## Calculated density and volume per atom of crystals of space group I4/mmm

This table holds calculated density and volume per atom for 6 crystals of space group I4/mmm. The method is BLYP, the program VASP.

| crystal | density (g/cm³) | volume per atom (Å³) |
|---|---|---|
| I | 5.03 | 41.89 |
| Rb3Ba | 1.85 | 88.46 |
| CuO | 6.61 | 9.99 |
| BaO2 | 5.16 | 18.15 |
| Cu3O2 | 5.71 | 12.96 |
| Sc | 2.99 | 25.00 |

The density ranges from 1.85 g/cm³ for Rb3Ba to 6.61 g/cm³ for CuO. A larger volume per atom tends to go with a lower density.

I and Sc run against this: I has the larger volume per atom (41.89 Å³ against 25.00 Å³), yet its density is higher (5.03 g/cm³ against 2.99 g/cm³). Mean atomic mass explains the result: 127 u for I and 45 u for Sc. Since density is this mass over the volume per atom, I is denser despite its larger volume per atom. Averaged over the 3 crystals that contain oxygen, the density is 5.83 g/cm³, against 3.29 g/cm³ for the others.